Maximum atomic spin moments in crystals of three elements

I ran LDA calculations in VASP on 14 crystals of three elements to get their maximum atomic spin moments. The table gives the results. I used structures relaxed with PBEsol as input for these calculations. Unlike the other columns, the mean atomic mass needs no calculation, since the formula fixes it.

```
crystal             mean atomic mass (u)  max. spin moment of an atom (μB)
ZrTiCu2 (P4mm)                        67                              0.00
MnFe2Co (C2/m)                        56                              0.00
ZrCo7Si8 (Pmmm)                       46                              0.20
CrMo3N4 (P-3m1)                       49                              0.53
NaMo2O4 (I4_1/amd)                    40                              0.97
ZrFe6Ge6 (P6/mmm)                     66                              1.20
Ni3TeO6 (R3)                          40                              1.39
CoNiPt (P3m1)                        104                              1.76
TiCrN2 (Imma)                         32                              2.12
TiCrSb2 (P-3m1)                       86                              2.25
MgCoO2 (P3m1)                         29                              2.47
CrMoBi4 (P2)                         164                              2.90
BaMnSb2 (I4/mmm)                     109                              3.41
Na2MnO2 (P-3m1)                       27                              3.77
```

The maximum atomic spin moment and the mean atomic mass appear unrelated here. The 3 crystals that contain zirconium have a mean maximum atomic spin moment of 0.47 μB, the others one of 1.96 μB.